# Calculated maximum zone-centre phonon frequency without LO shift and volume per atom for crystals that contain tellurium

The table below lists the maximum zone-centre phonon frequency without LO shift and volume per atom of 17 crystals that contain tellurium, all calculated with PBE+D3(BJ) in VASP 6.6.1.

| crystal | max. phonon at Γ, no LO shift (cm⁻¹) | volume per atom (Å³) |
|---|---|---|
| Ga4Te3S (P3m1) | 290.14 | 27.78 |
| Ti2Te3Se (P3m1) | 292.50 | 24.79 |
| SnSb2Te2Se2 (R3m) | 177.86 | 28.85 |
| ZnCdTeSe (Pmm2) | 186.66 | 25.48 |
| WMoTe2Se2 (P3m1) | 319.84 | 21.94 |
| W2Te3Se (P3m1) | 274.49 | 23.08 |
| CdTe (wurtzite) | 146.61 | 34.65 |
| Bi2Sb2Te5Se (C2/m) | 160.59 | 31.74 |
| WTeS (P-3m1) | 400.50 | 20.66 |
| Mo2TeS3 (P3m1) | 451.36 | 18.76 |
| NaGaTeSe (R3m) | 178.84 | 27.20 |
| GaTe (P-6m2) | 282.03 | 29.82 |
| PtTeS (R3m) | 219.82 | 20.51 |
| TiTeS (P6_3mc) | 369.81 | 22.26 |
| Bi2Te2ICl (P3m1) | 175.81 | 34.79 |
| In2TeSe (R3m) | 207.89 | 32.10 |
| Ga4Te2SeS (Pm) | 306.63 | 26.46 |

Going up in volume per atom, the maximum zone-centre phonon frequency without LO shift mostly goes down: a larger volume per atom tends to come with a lower maximum zone-centre phonon frequency without LO shift. Ga4Te2SeS doesn't fit that tendency. Its volume per atom is larger than that of PtTeS (26.46 Å³ against 20.51 Å³), yet its maximum zone-centre phonon frequency without LO shift is higher (306.63 cm⁻¹ against 219.82 cm⁻¹). At the top end for maximum zone-centre phonon frequency without LO shift is Mo2TeS3 with 451.36 cm⁻¹. At the bottom is CdTe with 146.61 cm⁻¹.